Table of volume per atom and density for a set of crystals that contain gallium

For 18 crystals that contain gallium, the volume per atom and density have been calculated with MACE-MPA-0, using MACE 0.3.16. The results are collected in the table below. It should be stated that the mean atomic mass follows from the formula alone and is not a calculated quantity.

```
crystal,structure,volume per atom (Å³),density (g/cm³),mean atomic mass (u)
AlGaO3,P6_3/mmc,10.099,4.8,29
LaAlGa2O6,R3,11.172,6.0,40
GaAlN2,Pca2_1,11.180,4.6,31
Ga3AlN4,Pmc2_1,11.441,5.3,37
GaB5P6,Cm,12.807,3.3,26
ScGaN2,Pna2_1,13.043,4.5,36
Al2Ga2AsPN2,P1,15.982,4.3,41
Ga4AsPN2,Amm2,16.576,5.2,52
Al2Ga,I4/mmm,16.887,4.1,41
Ga2AsN,Pmn2_1,17.116,5.5,57
AlGaSbN,P222_1,18.457,5.2,58
MgScGa,half-Heusler,22.764,3.4,46
TbGaCd2,Heusler,22.775,8.3,113
Al2GaAs3,I-4m2,23.495,4.1,58
AlGa7As8,P-4m2,23.601,4.9,70
GaInAsP,P3m1,25.230,4.8,73
GaAgTe2,R-3m,25.372,7.1,108
GaAlSb2,Pmn2_1,29.845,4.7,85
```

The volume per atom ranges from 10.099 Å³ for AlGaO3 to 29.845 Å³ for GaAlSb2. Crystals with a higher mean atomic mass tend to have a larger volume per atom as well, although the relation is not strict. LaAlGa2O6 and GaB5P6 form an exception: the higher mean atomic mass belongs to LaAlGa2O6 (40 u, compared with 26 u), whereas its volume per atom (11.172 Å³) is smaller than that of GaB5P6 (12.807 Å³). Likewise, TbGaCd2 has a higher mean atomic mass than GaInAsP (113 u and 73 u, respectively), while the volume per atom of TbGaCd2, 22.775 Å³, is smaller than the value of 25.230 Å³ found for GaInAsP. The present calculations do not address whether all of these crystals can be made. Certain of them exist only on paper.